# Crystals of the NiAs type compared by lattice parameter a and elastic constant C33

The values in the following table, the lattice parameter a and elastic constant C33 of 7 crystals of the NiAs type, were obtained from LDA calculations in SIESTA.

| crystal | a (Å) | C33 (GPa) |
|---|---|---|
| PdTe | 4.17 | 178.38 |
| AuSn | 4.31 | 184.98 |
| PdS | 3.55 | 243.62 |
| NbS | 3.25 | 384.84 |
| HfN | 3.10 | 603.65 |
| NbN | 2.95 | 680.60 |
| TaN | 2.92 | 717.64 |

Of the crystals in the table, AuSn has the largest lattice parameter a, at 4.31 Å, while TaN has the smallest, at 2.92 Å. On the whole, the lattice parameter a is smaller where the elastic constant C33 is higher, although the rule is not strict. One exception is AuSn, which has a higher elastic constant C33 than PdTe (184.98 GPa against 178.38 GPa) but a larger lattice parameter a (4.31 Å against 4.17 Å).